# Germanium-doped crystals, substitution energy and density of states near the Fermi level

We ran PBEsol calculations in GPAW for 9 germanium-doped crystals. The table gives the resulting substitution energy and density of states near the Fermi level for each of them.

| crystal | crystal structure | defect | substitution energy (eV) | DOS within 0.4 eV of the Fermi level (states/eV per atom) |
|---|---|---|---|---|
| Ca2LiTl | Heusler | Ge-doped, cell of 32 atoms | -0.37 | 0.496 |
| ZrAl3 | I4/mmm | Ge-doped, cell of 32 atoms | 0.04 | 0.273 |
| Pt2MoSi3 | Pmc2_1 | Ge-doped, cell of 24 atoms | 0.53 | 0.223 |
| ScBS3 | I-4m2 | Ge-doped, cell of 25 atoms | -1.14 | 0.109 |
| Li2Ga2InAs | P3m1 | Ge-doped, cell of 36 atoms | 0.24 | 0.273 |
| ZnSiP2 | R3m | Ge-doped, cell of 28 atoms | 1.75 | 0.257 |
| Be4GaRe | F-43m | Ge-doped, cell of 48 atoms | -0.02 | 0.446 |
| CsBi2 | cubic Laves | Ge-doped, cell of 24 atoms | 0.69 | 0.475 |
| Cu3AsSe4 | I-42m | Ge-doped, cell of 32 atoms | -0.96 | 0.377 |

In this table, the density of states near the Fermi level and the substitution energy show no clear relation. Of all crystals here, Ge-doped ScBS3 comes out with the lowest density of states near the Fermi level, 0.109 states/eV per atom. At the other end is Ge-doped Ca2LiTl, with 0.496 states/eV per atom.

We treat neutral defects only, with energies for atoms exchanged with the pure elements.